# Computed lattice parameter a and density across crystals of space group Pm-3m that contain carbon

For 8 crystals of space group Pm-3m that contain carbon, the table gives lattice parameter a and density. The values come from SevenNet-l3i5 calculations that I run in SevenNet 0.13.0. I include the mean atomic mass for comparison, but it comes straight from the formula, not from the calculations.

| crystal | mean atomic mass (u) | a (Å) | density (g/cm³) |
|---|---|---|---|
| Sc3AlC | 34.8 | 4.512 | 3.143 |
| Ti3InC | 54.1 | 4.249 | 5.853 |
| Mn4C | 46.4 | 3.764 | 7.214 |
| Zr3HfC4 | 62.5 | 4.706 | 7.971 |
| Mn3InC | 58.3 | 3.948 | 7.871 |
| Y3AlC | 61.1 | 4.893 | 4.334 |
| ZrHf3C4 | 84.3 | 4.669 | 11.009 |
| La3AlC | 91.1 | 5.206 | 5.363 |

Mn4C has the smallest lattice parameter a, 3.764 Å, and La3AlC the largest, 5.206 Å. As a rule, though not a strict one, a crystal with a larger lattice parameter a also has a higher mean atomic mass. Sc3AlC and Mn3InC go against this: Sc3AlC has the larger lattice parameter a (4.512 Å against 3.948 Å), yet its mean atomic mass is lower, 34.8 u against 58.3 u. The mean lattice parameter a is 4.870 Å among the crystals that contain aluminium (there are 3) and 4.267 Å among the others.